### The band gaps of crystals of space group C222 that contain phosphorus

For 6 crystals of space group C222 that contain phosphorus, the band gaps were calculated with PBE, using Quantum ESPRESSO. The results are collected in the table that follows. The mean atomic mass is included for reference. It depends only on the formula and not on any calculation.

```
crystal       mean atomic mass (u)  band gap (eV)
In3SbP2                       88.0          0.000
Ga2Sb4As4PN                   80.9          0.000
Ga2In4As4PN                   78.6          0.000
Al4Ga2As4PN                   49.3          0.309
Al4Ga2SbAs4P                  58.3          0.994
AlGa2P3                       43.2          1.642
```

The 3 crystals that contain aluminium have a mean band gap of 0.982 eV, the others one of 0.000 eV. As a rule, though not without exceptions, the band gap falls as the mean atomic mass rises. The tendency does not hold everywhere. For Al4Ga2SbAs4P, the mean atomic mass is 58.3 u, above the 49.3 u of Al4Ga2As4PN, but the band gap of Al4Ga2SbAs4P, 0.994 eV, is larger than that of Al4Ga2As4PN, 0.309 eV.